**Computed change in volume per atom, maximum gap near the Fermi level and distance to the site's neighbours of point defects in crystals that contain oxygen**

The table lists change in volume per atom, maximum gap near the Fermi level and distance to the site's neighbours for 16 point defects in crystals that contain oxygen, all calculated with PBE in VASP.

| crystal | crystal structure | defect | change in volume (%) | max. gap near the Fermi level (eV) | mean distance to neighbours (Å) |
|---|---|---|---|---|---|
| Ba3Zr2HfO9 | P4/mmm | K-doped, cell of 30 atoms | -0.2 | 3.302 | 3.03 |
| GaIn3O6 | R3 | 8.33% Ce | 2.3 | 1.323 | 2.32 |
| Mg3Zn2CdO6 | P3m1 | Bi-doped, cell of 36 atoms | 4.5 | 0.454 | 2.30 |
| AlInCu2O4 | R-3m | Pb-doped, cell of 32 atoms | 2.3 | 0.822 | 2.28 |
| Mg2As2O7 | C2/m | 4.76% P | 4.3 | 1.005 | 2.24 |
| ZnIn2GeO6 | R-3 | Bi-doped, cell of 40 atoms | 6.1 | 0.963 | 2.20 |
| BaZr2PbO6 | Pmm2 | 16.7% F | 0.9 | 2.257 | 2.20 |
| Ba2ZrSnO6 | P4/mmm | In-doped, cell of 40 atoms | 0.8 | 2.088 | 2.18 |
| TiSi2O6 | C222 | Bi-doped, cell of 36 atoms | 2.2 | 2.905 | 2.13 |
| Ta3SbO10 | Pm | 10% N | 0.7 | 0.713 | 2.05 |
| ZrO2 | P4_2/nmc | 12.5% Ta | -0.7 | 3.820 | 2.00 |
| Mg4Zn3O7 | R-3m | 16.7% Al | 1.9 | 0.933 | 1.98 |
| YNbO4 | C2/c | 12.5% N | 1.1 | 2.304 | 1.98 |
| W3MoO12 | Pmm2 | Ta-doped, cell of 32 atoms | 0.9 | 0.698 | 1.95 |
| AgIO4 | I-42m | 25% Te, −1% biaxial strain in the (001) plane | 2.0 | 0.314 | 1.86 |
| MgAs2H4O8 | P-1 | Si-doped, cell of 30 atoms | 2.4 | 3.483 | 1.64 |

- In distance to the site's neighbours, the table spanned 1.64 Å (Si-doped MgAs2H4O8) to 3.03 Å (K-doped Ba3Zr2HfO9).
- Sorting by distance to the site's neighbours gave no clear order in change in volume per atom.
- A similar distance to the site's neighbours (2.20 Å for Bi-doped ZnIn2GeO6, 2.18 Å for In-doped Ba2ZrSnO6) did not mean a similar change in volume per atom, which came out as 6.1 % and 0.8 %.